**Calculated degree of spin polarisation near the Fermi level, density of states near the Fermi level and maximum atomic spin moment for crystals that contain cobalt**

Recorded below are the degree of spin polarisation near the Fermi level, density of states near the Fermi level and maximum atomic spin moment of 10 crystals that contain cobalt. Every value was calculated with LDA (VWN) using FLEUR MaX-R8.1. Before these calculations, all structures were relaxed with PBEsol.

```
crystal             degree of spin polarisation (%)  DOS within 0.2 eV of the Fermi level (states/eV per atom)  max. spin moment of an atom (μB)
Co3Ag (Pmmn)                                   73.8                                                      1.185                              1.69
InCoAgPd3 (P3m1)                               72.2                                                      1.270                              1.88
CoNiPd (P-3m1)                                 70.5                                                      1.265                              1.78
InCo3NiCu3 (P-6m2)                             63.3                                                      1.059                              1.37
CoPdPt (Imm2)                                  50.8                                                      0.971                              1.95
TaAlCoRu (Pmmm)                                22.3                                                      0.749                              0.41
MnCoPt2 (P3m1)                                  9.4                                                      2.003                              2.20
CoSi (P4/mmm)                                   5.5                                                      0.768                              0.29
AlCo (R-3m)                                     2.7                                                      1.004                              0.38
AlCoIr2 (P3m1)                                  2.3                                                      1.126                              0.87
```

Sorting the table by density of states near the Fermi level shows the maximum atomic spin moment increasing for the most part. An exception is Co3Ag: its density of states near the Fermi level is higher than that of CoPdPt (1.185 states/eV per atom against 0.971 states/eV per atom), yet its maximum atomic spin moment is smaller (1.69 μB against 1.95 μB). No crystal in the table exceeds MnCoPt2 in density of states near the Fermi level (2.003 states/eV per atom), and none falls below TaAlCoRu (0.749 states/eV per atom).